## Results for films that contain tin: band gap, electron affinity and ionisation energy

Calculated quantities: band gap, electron affinity and ionisation energy. Set: 9 films that contain tin. Method: PBE+D3(BJ). Program: CP2K. Prior to these calculations, all structures were relaxed with PBEsol.

| crystal | crystal structure | film | band gap (eV) | electron affinity (eV) | ionisation energy (eV) |
|---|---|---|---|---|---|
| SnSiO4(010) | Cmmm | 6.4 Å | 1.71 | 5.77 | 7.5 |
| Mg2Sn3O8(100) | C2/m | 14.8 Å | 2.34 | 4.14 | 6.5 |
| Cd2SnO4(010) | Pbam | 14.9 Å | 0.58 | 5.27 | 5.9 |
| Mg5Zn3Sn2O10(11-20) | – | 8 Å, Sn at the surface | 2.46 | 2.56 | 5.0 |
| SiGe3Sn2(010) | Cm | 4.2 Å, H-capped | 1.86 | 3.13 | 5.0 |
| Ca2SnO4(010) | Pbam | 4.8 Å | 2.45 | 2.40 | 4.9 |
| Si2Ge4Sn3C(100) | Imm2 | 4.0 Å | 0.43 | 4.08 | 4.5 |
| Ge2Sn(100) | C2/m | 12.6 Å, H-capped | 0.26 | 4.12 | 4.4 |
| Li2SnN2(10-11) | P-3m1 | 10.0 Å | 0.78 | 2.35 | 3.1 |

Electron affinity ranges from 2.35 eV for Li2SnN2(10-11) to 5.77 eV for SnSiO4(010). The data show a tendency for a larger electron affinity to go with a higher ionisation energy. Compare Ge2Sn(100) (electron affinity 4.12 eV, ionisation energy 4.4 eV) with Mg5Zn3Sn2O10(11-20) (electron affinity 2.56 eV, ionisation energy 5.0 eV). Here the crystal with the larger electron affinity has the lower ionisation energy.